# Computed density and refractive index, crystals that contain magnesium

Listed below are 12 crystals that contain magnesium with their density and refractive index. All values were calculated with PBE+D3(BJ), using VASP 6.6.1.

\begin{tabular}{lrr}
\hline
crystal & density (g/cm³) & long-wavelength refractive index \\
\hline
MgZnI4 (P2/m) & 5.097 & 2.264 \\
Mg3PbO4 (I4mm) & 4.354 & 1.973 \\
Mg2Br3Cl (Cm) & 3.534 & 1.812 \\
MgZnH4O4 (C2/m) & 3.271 & 1.732 \\
Mg2CdCl6 (C2/m) & 2.986 & 1.755 \\
Mg2ZnCl6 (C2/m) & 2.768 & 1.760 \\
MgH2O2 (P-3m1) & 2.457 & 1.625 \\
MgCl2 (R-3m) & 2.390 & 1.696 \\
CaMg2Cl6 (C2/m) & 2.333 & 1.692 \\
MgCl2 (Pmma) & 2.323 & 1.702 \\
MgB2Cl8 (P-3m1) & 2.028 & 1.691 \\
MgB2H8 (P-3m1) & 0.906 & 1.650 \\
\hline
\end{tabular}

The lowest refractive index is that of MgH2O2, 1.625. The highest is that of MgZnI4, 2.264. As a rule, though with exceptions, a crystal with a higher refractive index here also has a higher density.

One exception: MgCl2 (Pmma) has a higher refractive index than MgH2O2, 1.702 against 1.625, but a lower density, 2.323 g/cm³ against 2.457 g/cm³. Mg2ZnCl6 is another exception. It has the higher refractive index (1.760 against 1.732 for MgZnH4O4), yet its density is lower, at 2.768 g/cm³ against 3.271 g/cm³.